Overview of formation energy and band gap in crystals that contain sulfur

Below are the formation energy and band gap of 6 crystals that contain sulfur. Every value was computed with optB88-vdW using CP2K.

<table>
<tr><th>crystal</th><th>structure</th><th>formation energy (eV/atom)</th><th>band gap (eV)</th></tr>
<tr><td>KBiS2</td><td>R-3m</td><td>−1.01</td><td>1.433</td></tr>
<tr><td>Bi3SbTe2Se2S2</td><td>Cm</td><td>−0.37</td><td>0.176</td></tr>
<tr><td>Mo3Se5S</td><td>P3m1</td><td>−0.48</td><td>0.000</td></tr>
<tr><td>V2WMoS8</td><td>Pmm2</td><td>−1.11</td><td>0.000</td></tr>
<tr><td>PdPtTeS</td><td>R3m</td><td>−0.24</td><td>0.000</td></tr>
<tr><td>TaReTe2S2</td><td>P3m1</td><td>−0.42</td><td>0.000</td></tr>
</table>

PdPtTeS has the highest formation energy in the table, at −0.24 eV/atom, while V2WMoS8 has the lowest formation energy, at −1.11 eV/atom. The table shows no clear relationship between the formation energy and the band gap. The mean formation energy is −0.34 eV/atom for the 3 crystals that contain tellurium and −0.87 eV/atom for all the others.